Computed electron affinity, band gap and ionisation energy of films with (11-20) faces

I ran LDA calculations in VASP for 8 films with (11-20) faces, and the table gives the resulting electron affinity, band gap and ionisation energy. These values refer to structures relaxed beforehand with PBE.

| crystal | crystal structure | film | electron affinity (eV) | band gap (eV) | ionisation energy (eV) |
|---|---|---|---|---|---|
| Si2Ge(11-20) | P3m1 | 3.9 Å, H-capped | 3.161 | 2.0 | 5.2 |
| GaAlSb2(11-20) | R3m | 4.4 Å | 4.085 | 1.1 | 5.2 |
| CaMg2Bi2(11-20) | P-3m1 | 7.2 Å | 4.122 | 0.4 | 4.5 |
| TiSi3C4(11-20) | P3m1 | 6.3 Å | 4.143 | 1.0 | 5.2 |
| BeCdTeSe(11-20) | P3m1 | 12.5 Å | 4.301 | 1.4 | 5.7 |
| HgCdSe2(11-20) | P3m1 | 4.4 Å | 4.316 | 1.6 | 5.9 |
| Cd3SeS2(11-20) | P3m1 | 8.5 Å | 4.717 | 1.4 | 6.1 |
| ZnSiN2(11-20) | P3m1 | 4.6 Å | 4.818 | 1.1 | 5.9 |

- The electron affinity ranges from 3.161 eV for Si2Ge(11-20) to 4.818 eV for ZnSiN2(11-20).
- There is a general tendency for the electron affinity to be larger in crystals whose ionisation energy is higher, with some departures.
- This does not hold for Si2Ge(11-20) and CaMg2Bi2(11-20). Although the ionisation energy of Si2Ge(11-20) is higher (5.2 eV compared with 4.5 eV), its electron affinity is smaller (3.161 eV compared with 4.122 eV).